Density, mean nearest-neighbour distance and elastic constant C33 of crystals that contain indium

Here are density, mean nearest-neighbour distance and elastic constant C33 for 14 crystals that contain indium. Every value was calculated with PET-OMat-S, using UPET 0.3.1.

\begin{tabular}{lrrrr}
\hline
crystal & structure & density (g/cm³) & mean nearest-neighbour distance (Å) & C33 (GPa) \\
\hline
AlInBN3 & P3m1 & 5.00 & 1.7741 & 432.16 \\
InFe2Co4Ge & P4/nmm & 8.84 & 2.5030 & 206.92 \\
In2Cu3Ag & P3m1 & 8.38 & 2.6520 & 185.07 \\
Al2InAsP2 & P3m1 & 3.60 & 2.4499 & 137.82 \\
Ga2InAs3 & P3m1 & 5.14 & 2.5184 & 112.50 \\
In2Co3Te2 & R-3m & 8.18 & 2.5648 & 105.67 \\
Ga4InSb3As2 & R3m & 5.26 & 2.5903 & 97.64 \\
Al2In2CoAu & R-3m & 7.48 & 2.5511 & 92.77 \\
Li3GaIn & R3m & 3.98 & 2.7471 & 85.67 \\
Ga4In3Sb7 & R3m & 5.33 & 2.7379 & 78.60 \\
Ga3In2Sb5 & R3m & 5.32 & 2.7281 & 78.48 \\
AlInTe3 & P6\_3/mmc & 5.36 & 2.8200 & 70.08 \\
Na6InAuS4 & R-3 & 3.11 & 2.6376 & 54.58 \\
In2Au2Bi & P3m1 & 10.70 & 2.8717 & 45.86 \\
\hline
\end{tabular}

Of all entries, AlInBN3 shows the highest elastic constant C33, 432.16 GPa, and In2Au2Bi the lowest, 45.86 GPa. In general, a higher elastic constant C33 goes with a smaller mean nearest-neighbour distance in this table.

Against the tendency, In2Cu3Ag and Al2In2CoAu stand the other way round in mean nearest-neighbour distance: In2Cu3Ag has the higher elastic constant C33 (185.07 GPa vs. 92.77 GPa), but a mean nearest-neighbour distance of 2.6520 Å, which is larger than 2.5511 Å. The same thing happens with Li3GaIn and Na6InAuS4. Although Li3GaIn has a higher elastic constant C33 (85.67 GPa vs. 54.58 GPa), its mean nearest-neighbour distance is larger, with 2.7471 Å for Li3GaIn against 2.6376 Å for Na6InAuS4.